This memo covers 10 crystals of four elements. For each one the table gives the shear modulus, maximum zone-centre phonon frequency without LO shift and elastic constant C44, calculated with r2SCAN in the unnamed plane-wave code.

```
crystal            shear modulus (GPa)  max. phonon at Γ, no LO shift (cm⁻¹)  C44 (GPa)
HfNbV2N4 (P-6m2)                 185.6                                   684        149
KNaTa2O6 (P4/mmm)                125.2                                   885         90
Hf3Al2WC2 (P3m1)                 121.4                                   628        131
TiTaAlRh (P4mm)                   85.8                                   307        110
Y2ScAlO6 (P-6m2)                  79.2                                   848        106
MgAlInO4 (R3m)                    73.6                                   724         78
V2MnCoBi2 (R3m)                   36.7                                   300         58
Sr2SnBiP2 (P4mm)                  25.4                                   345         16
AgPdSnSb (P3m1)                   23.0                                   180         27
Cd2HgSe2S (I-4m2)                 15.2                                   251         22
```

Of all entries, HfNbV2N4 shows the highest elastic constant C44 (149 GPa), while Sr2SnBiP2 shows the lowest elastic constant C44 (16 GPa). Crystals with a higher elastic constant C44 tend to have a higher shear modulus as well, though not in every case.

I find that TiTaAlRh and KNaTa2O6 break the tendency. TiTaAlRh has the higher elastic constant C44 (110 GPa to 90 GPa), while its shear modulus, 85.8 GPa, is lower than that of KNaTa2O6, 125.2 GPa. The 4 crystals that contain aluminium have a mean elastic constant C44 of 106 GPa. For the others the mean is 60 GPa.